Films that contain oxygen: computed ionisation energy, band gap and electron affinity

The table below lists ionisation energy, band gap and electron affinity for 8 films that contain oxygen, all calculated with PBEsol+D3(BJ) in GPAW. Before these calculations, the structures were relaxed with a different method, LDA.

```
crystal            crystal structure                     film  ionisation energy (eV)  band gap (eV)  electron affinity (eV)
SiO2(001)                          –    9 Å, O at the surface                     7.9           3.77                    4.12
Si4SO7(110)                        –   12 Å, S at the surface                     7.1           3.10                    3.97
Si4SeO7(110)                       –  12 Å, Se at the surface                     6.6           2.54                    4.06
Si5Se2O8(001)                      –   9 Å, Se at the surface                     6.5           2.30                    4.19
GaInO3(0001)                     R-3                   18.6 Å                     6.2           1.89                    4.27
BaSrCuBrO2(11-20)                R3m                    8.2 Å                     3.0           1.58                    1.46
MgZnO2(11-20)                   R-3m                    8.9 Å                     4.8           1.21                    3.56
Mg2ZnO3(100)                  P2_1/m                    5.1 Å                     6.6           0.98                    5.62
```

Sorting by band gap mostly sorts by ionisation energy as well: crystals with a larger band gap generally show a higher ionisation energy. Compare GaInO3(0001) with Mg2ZnO3(100): GaInO3(0001) has the larger band gap, 1.89 eV against 0.98 eV, and still its ionisation energy is lower, 6.2 eV against 6.6 eV. Of all the crystals listed, SiO2(001) has the largest band gap (3.77 eV) and Mg2ZnO3(100) the smallest (0.98 eV).